Point defects in crystals that contain germanium and their calculated distance to the site's neighbours and maximum gap near the Fermi level

The table below collects the distance to the site's neighbours and maximum gap near the Fermi level of 13 point defects in crystals that contain germanium, all of which were calculated at the PBE level with GPAW.

| crystal | crystal structure | defect | mean distance to neighbours (Å) | max. gap near the Fermi level (eV) |
|---|---|---|---|---|
| Si3GeO8 | Cmmm | Sb-doped, cell of 24 atoms | 2.0506 | 1.763 |
| Si5Ge3 | Cm | 16.7% Al | 2.4577 | 0.332 |
| SiGe2 | Pm | B-doped, cell of 24 atoms | 2.1287 | 0.311 |
| GeC | zinc blende | N-doped, cell of 32 atoms | 2.0348 | 1.306 |
| Si3Ge3N8 | P-6 | Sb-doped, cell of 28 atoms | 2.0469 | 1.543 |
| Si2Ge | C2/m | 8.33% Ga | 2.4394 | 0.541 |
| Ge2PBr | – | 12.5% Te, sheet | 2.6683 | 0.858 |
| SiGeO4 | C2 | 6.25% N | 1.7155 | 1.820 |
| GeO2 | P4_12_12 | Al-doped, cell of 24 atoms | 1.7698 | 3.128 |
| Ge3N4 | I-43d | Sn-doped, cell of 28 atoms | 2.0357 | 1.255 |
| AlCuGe2P4 | I-4 | Sn-doped, cell of 32 atoms | 2.5632 | 0.361 |
| GeSe2 | – | 8.33% Al, sheet | 2.4310 | 0.604 |
| SiGeSnN4 | Pm | Al-doped, cell of 28 atoms | 1.8448 | 1.872 |

On the whole, the distance to the site's neighbours and the maximum gap near the Fermi level move in opposite directions: where the distance to the site's neighbours is larger, the maximum gap near the Fermi level is usually smaller. A counterexample is provided by Ge2PBr with 12.5% Te, whose distance to the site's neighbours is larger than that of B-doped SiGe2 (2.6683 Å against 2.1287 Å) while its maximum gap near the Fermi level is larger (0.858 eV against 0.311 eV). The 3 crystals that contain oxygen have a mean maximum gap near the Fermi level of 2.237 eV, compared with 0.898 eV for the remainder. Of the crystals in the table, Al-doped GeO2 has the largest maximum gap near the Fermi level, at 3.128 eV, while B-doped SiGe2 has the smallest, at 0.311 eV.